The following table contains calculated values: the effective electron mass and mean nearest-neighbour distance of 9 sheets that contain selenium, obtained with rev-vdW-DF2 in VASP 6.6.1.

| crystal | form | electron mass (mₑ) | mean nearest-neighbour distance (Å) |
|---|---|---|---|
| PbBi2Se4 | 2 layers | 0.11 | 2.96 |
| In2TeSe | 2 layers | 0.14 | 2.73 |
| Sb4Se3S3 | 2 layers | 0.28 | 2.62 |
| MoTeSe | 2 layers | 0.61 | 2.61 |
| HfSeS | 2 layers | 0.33 | 2.59 |
| AlSe | 4 layers | 0.39 | 2.47 |
| GaInSeS | 2 layers | 0.34 | 2.47 |
| WSeS | 3 layers | 0.58 | 2.46 |
| PdPtSe2S2 | 2 layers | 0.58 | 2.31 |

- MoTeSe shows the largest effective electron mass in the table (0.61 mₑ), while the smallest belongs to PbBi2Se4 (0.11 mₑ).
- On the whole, the crystals with the larger effective electron mass are those with the smaller mean nearest-neighbour distance.
- Compare MoTeSe with AlSe. The effective electron mass is larger for MoTeSe (0.61 mₑ, against 0.39 mₑ), while the mean nearest-neighbour distance of MoTeSe is larger (2.61 Å, against 2.47 Å).